# Crystals that contain gold: Poisson's ratio and basal-plane Drude plasma energy

Using the unnamed code with PBEsol, we calculated the Poisson's ratio and basal-plane Drude plasma energy of 17 crystals that contain gold. The table summarises these values.

| crystal | Poisson's ratio | basal-plane Drude plasma energy (eV) |
|---|---|---|
| BaAl2AuGe (I4mm) | 0.261 | 4.30 |
| YGaAu (P6_3/mmc) | 0.273 | 4.29 |
| InNi2Au (P4/mmm) | 0.326 | 3.15 |
| ScAu2 (I4/mmm) | 0.329 | 4.78 |
| SrGa2Au3 (P6/mmm) | 0.354 | 4.41 |
| CuAuPd2 (P3m1) | 0.367 | 6.09 |
| AlGaAu (R-3m) | 0.369 | 7.80 |
| CuAuGe2 (P-3m1) | 0.374 | 8.20 |
| GaAg2Au (P-6m2) | 0.376 | 7.23 |
| NbAu3 (P4/mmm) | 0.380 | 7.12 |
| AlCuAu2 (I-4m2) | 0.411 | 6.97 |
| InCuAu2 (P3m1) | 0.421 | 6.43 |
| NiAuSn4 (P4/mmm) | 0.428 | 6.63 |
| InCuAu2 (I4/mmm) | 0.433 | 8.71 |
| GaAuPdSn (P3m1) | 0.433 | 7.58 |
| AuPd2Sn (P3m1) | 0.442 | 5.49 |
| InAuSn2 (P4/mmm) | 0.449 | 8.65 |

InCuAu2 (I4/mmm) has the highest basal-plane Drude plasma energy of the table, 8.71 eV. At the other end is InNi2Au, with 3.15 eV. Crystals with a higher Poisson's ratio mostly have a higher basal-plane Drude plasma energy as well, although this is a tendency rather than a strict rule.

An exception appears with AuPd2Sn and AlGaAu. The basal-plane Drude plasma energy of AuPd2Sn is lower (5.49 eV, against 7.80 eV for AlGaAu), even though AuPd2Sn has the higher Poisson's ratio (0.442, against 0.369). NiAuSn4 and CuAuGe2 form a further exception. The Poisson's ratio of NiAuSn4 is higher (0.428 against 0.374 for CuAuGe2), while the basal-plane Drude plasma energy of NiAuSn4 is lower, with 6.63 eV against 8.20 eV. The Poisson's ratio of AuPd2Sn (0.442) is close to that of InAuSn2 (0.449). Their basal-plane Drude plasma energy, however, is quite different, 5.49 eV for AuPd2Sn and 8.65 eV for InAuSn2.